I ran MACE-MPA-0 calculations in MACE for 10 crystals of space group P-43m, and the table gives the volume per atom, longitudinal speed of sound and estimated Vickers hardness that came out of them.

| crystal | volume per atom (Å³) | longitudinal speed of sound (km/s) | estimated Vickers hardness (GPa) |
|---|---|---|---|
| SiC7 | 6.83 | 12.64 | 31.3 |
| InB3N4 | 8.14 | 8.35 | 15.0 |
| Si5Ge3 | 21.38 | 6.26 | 6.7 |
| InB3P4 | 14.79 | 6.67 | 6.5 |
| Ga3BAs4 | 21.11 | 4.87 | 5.6 |
| Ga3AlAs4 | 23.60 | 4.91 | 5.1 |
| Ga3InAs4 | 25.28 | 4.20 | 3.8 |
| In4SbP3 | 28.85 | 4.30 | 3.5 |
| Si3Sn5 | 29.08 | 4.20 | 3.0 |
| In4As3N | 25.41 | 3.84 | 2.7 |

Of all the crystals here, Si3Sn5 has the largest volume per atom (29.08 Å³), while SiC7 has the smallest (6.83 Å³). As a tendency, the volume per atom falls as the estimated Vickers hardness rises in this table. Compare Si5Ge3 with InB3P4. Although Si5Ge3 has the higher estimated Vickers hardness, 6.7 GPa against 6.5 GPa, its volume per atom of 21.38 Å³ is larger than that of InB3P4, 14.79 Å³. Averaged over the 3 crystals that contain boron, the volume per atom is 14.68 Å³, compared with 22.92 Å³ for the remaining crystals.